Results for crystals that contain scandium: minimum direct gaps

This table gives the minimum direct gaps of 8 crystals that contain scandium as calculated with PBEsol in FLEUR MaX-R8.1. Structural relaxation was not part of these runs. It had been done before, with r2SCAN. The column of mean atomic mass comes from the formula, not from the calculations.

<table>
<tr><th>crystal</th><th>mean atomic mass (u)</th><th>minimum direct gap (eV)</th></tr>
<tr><td>YScAl2N4 (P2/m)</td><td>30.48</td><td>0.58</td></tr>
<tr><td>Sc6AlInN8 (C2/m)</td><td>32.72</td><td>0.54</td></tr>
<tr><td>ScAlN2 (P4/nmm)</td><td>24.99</td><td>0.17</td></tr>
<tr><td>ScAl2InN4 (I-4m2)</td><td>33.72</td><td>2.05</td></tr>
<tr><td>YSc2AlN4 (C2/m)</td><td>32.73</td><td>1.16</td></tr>
<tr><td>ScAl2GaN4 (P4/mmm)</td><td>28.08</td><td>0.72</td></tr>
<tr><td>Ca2ScNbO6 (P4/mmm)</td><td>31.40</td><td>1.41</td></tr>
<tr><td>ScAl2InN4 (P2/m)</td><td>33.72</td><td>1.85</td></tr>
</table>

Crystals with a higher mean atomic mass tend to have a larger minimum direct gap as well. The mean atomic mass of Sc6AlInN8 is higher than that of ScAl2GaN4, 32.72 u compared with 28.08 u, and still its minimum direct gap is smaller: 0.54 eV for Sc6AlInN8, 0.72 eV for ScAl2GaN4.

If only the 3 crystals that contain indium are taken, the mean minimum direct gap is 1.48 eV. For the crystals that remain it is 0.81 eV. Of all crystals in the table, ScAl2InN4 (I-4m2) has the largest minimum direct gap, at 2.05 eV, and ScAlN2 the smallest, at 0.17 eV.